The table lists densities of states near the Fermi level for 13 crystals that contain nitrogen, calculated at the LDA level with FLEUR MaX-R8.1. Geometries come from an earlier relaxation with PBE. Mean atomic masses are taken from the formulas rather than computed.

```
crystal     structure  mean atomic mass (u)  DOS within 0.2 eV of the Fermi level (states/eV per atom)
HfN         rock salt                    96                                                       0.31
NbW3CN3            Cm                    87                                                       0.36
Zr2Hf2NbN5     I4/mmm                    70                                                       0.31
WMo3N4          P-3m1                    66                                                       0.38
HfMo3N4          Cmmm                    65                                                       0.68
Mo3N2             R3m                    63                                                       0.54
HfTi2CN2       I4/mmm                    52                                                       0.38
Zr4CN3           Cmmm                    52                                                       0.29
ZrTiN            Cmmm                    51                                                       0.56
TiNb2N3        I4/mmm                    46                                                       0.47
YTi3N4          Pm-3m                    36                                                       0.43
Ti4CN3          Pm-3m                    31                                                       0.37
Ti5C2N3          R-3m                    31                                                       0.34
```

- HfMo3N4 has the highest density of states near the Fermi level (0.68 states/eV per atom), Zr4CN3 the lowest (0.29 states/eV per atom).
- No clear trend links the mean atomic mass to the density of states near the Fermi level for these crystals.
- WMo3N4 and HfMo3N4 have nearly the same mean atomic mass (66 u and 65 u) but clearly different densities of states near the Fermi level (0.38 states/eV per atom and 0.68 states/eV per atom).